### Computed density, mean nearest-neighbour distance and formation energy, crystals that contain platinum

This table holds the density, mean nearest-neighbour distance and formation energy of 11 crystals that contain platinum, calculated with HSE06 in the unnamed plane-wave code. The mean atomic mass column comes straight from the formula, not from the calculations.

```
crystal,density (g/cm³),mean nearest-neighbour distance (Å),formation energy (eV/atom),mean atomic mass (u)
NbAl5Pt2 (I4/mmm),8.4,2.5845,-0.750,77.25
TiCu4Pt (F-43m),10.7,2.5204,-0.274,82.86
SrGa3Pt (I4mm),7.9,2.6721,-0.730,98.37
PtSi (Pnma),12.4,2.4107,-0.802,111.58
Pt2B (P4/mmm),17.3,2.3200,-0.193,133.66
SrGa2Pt3 (P6/mmm),12.2,2.6850,-1.013,135.38
In2Pt (I4/mcm),11.5,2.8256,-0.531,141.57
AlPt3 (I4/mcm),17.4,2.5988,-0.850,153.06
Pt3Ru3W2 (P-6m2),18.2,2.6997,-0.213,157.02
Pt5Mo (P-62m),19.7,2.7492,-0.195,178.56
TiPt8 (I4/mmm),19.8,2.7169,-0.539,178.72
```

As a rule in this table, a higher mean atomic mass goes together with a larger mean nearest-neighbour distance. An exception is Pt2B: its mean atomic mass is higher than that of NbAl5Pt2 (133.66 u against 77.25 u), yet its mean nearest-neighbour distance is smaller (2.3200 Å against 2.5845 Å). In2Pt has the largest mean nearest-neighbour distance in the table, 2.8256 Å, and Pt2B has the smallest mean nearest-neighbour distance, 2.3200 Å.